### Computed lattice parameter a and density for crystals of the Cu3Au type

In UPET 0.3.1, with PET-OMat-S, the lattice parameter a and density were calculated for 8 crystals of the Cu3Au type, and the table reports the results. Mean atomic masses in the table follow directly from the formulas and are not results of the calculations.

```
crystal	mean atomic mass (u)	a (Å)	density (g/cm³)
Ca3Pb	82	5.0931	4.12
TmAl3	62	4.2264	5.50
AgAs3	83	4.2726	7.08
La3Tl	155	5.0801	7.87
LuGa3	96	4.2287	8.44
Ag3Au	130	4.1459	12.13
GdPt3	186	4.1501	17.25
Pt3Ir	194	3.9454	21.02
```

- The lattice parameter a ranges from 3.9454 Å for Pt3Ir to 5.0931 Å for Ca3Pb.
- Taken over the whole table, a smaller lattice parameter a is mostly found together with a higher density.
- With a density of 7.87 g/cm³, La3Tl exceeds TmAl3 (5.50 g/cm³) in this respect, yet the lattice parameter a of La3Tl, 5.0801 Å, is larger than that of TmAl3, 4.2264 Å.